The following table gathers calculated values of the ionisation energy, surface energy, minimum direct gap and mean nearest-neighbour distance for 12 films with (010) faces. All of them come from HSE06 calculations carried out in VASP.

| crystal | crystal structure | film | ionisation energy (eV) | surface energy (J/m²) | minimum direct gap (eV) | mean nearest-neighbour distance (Å) |
|---|---|---|---|---|---|---|
| Al2BAs3(010) | Imm2 | 22.8 Å | 5.04 | 1.04 | 1.5 | 2.219 |
| Cu2SiSeS2(010) | Imm2 | 11.0 Å | 5.26 | 0.26 | 1.5 | 2.187 |
| AlGa2As2P(010) | Imm2 | 11.9 Å | 5.63 | 0.66 | 2.2 | 2.387 |
| InAlN2(010) | Pna2_1 | 6.6 Å | 6.17 | 1.86 | 2.4 | 1.890 |
| KTlO(010) | C2/m | 5.4 Å | 3.58 | 0.31 | 1.5 | 2.331 |
| Al4GaAsP4(010) | Cm | 5.8 Å | 6.01 | 0.98 | 1.3 | 2.345 |
| Al3Ga3Sb2As3P(010) | Cm | 18.4 Å | 5.32 | 0.63 | 1.7 | 2.450 |
| ZnInAgTe3(010) | Cm | 4.5 Å | 5.67 | 0.19 | 2.3 | 2.643 |
| CaAl2O4(010) | P2_1/m | 3.8 Å | 6.37 | 0.92 | 5.2 | 1.915 |
| SiGeN2O(010) | Cc | 8.5 Å | 7.41 | 1.99 | 3.9 | 1.673 |
| Al4Sb2AsP(010) | Cm | 8.3 Å | 5.59 | 0.67 | 1.8 | 2.445 |
| NbAlO4(010) | P2_12_12 | 9.9 Å | 7.65 | 1.17 | 4.0 | 1.851 |

There is a general tendency for the surface energy to be lower where the mean nearest-neighbour distance is larger. The tendency breaks down for Al4Sb2AsP(010) and Cu2SiSeS2(010): Al4Sb2AsP(010) has the larger mean nearest-neighbour distance of the two (2.445 Å against 2.187 Å), yet its surface energy (0.67 J/m²) is higher than that of Cu2SiSeS2(010) (0.26 J/m²). A further exception involves Al2BAs3(010) and CaAl2O4(010): Al2BAs3(010) has the larger mean nearest-neighbour distance (2.219 Å against 1.915 Å), yet its surface energy is higher than that of CaAl2O4(010) (1.04 J/m² against 0.92 J/m²). Of the crystals in the table, ZnInAgTe3(010) has the largest mean nearest-neighbour distance, at 2.643 Å, and SiGeN2O(010) the smallest, at 1.673 Å. Al2BAs3(010) and Cu2SiSeS2(010) have almost equal mean nearest-neighbour distance, 2.219 Å and 2.187 Å, yet their surface energy is quite different: 1.04 J/m² for the first and 0.26 J/m² for the second.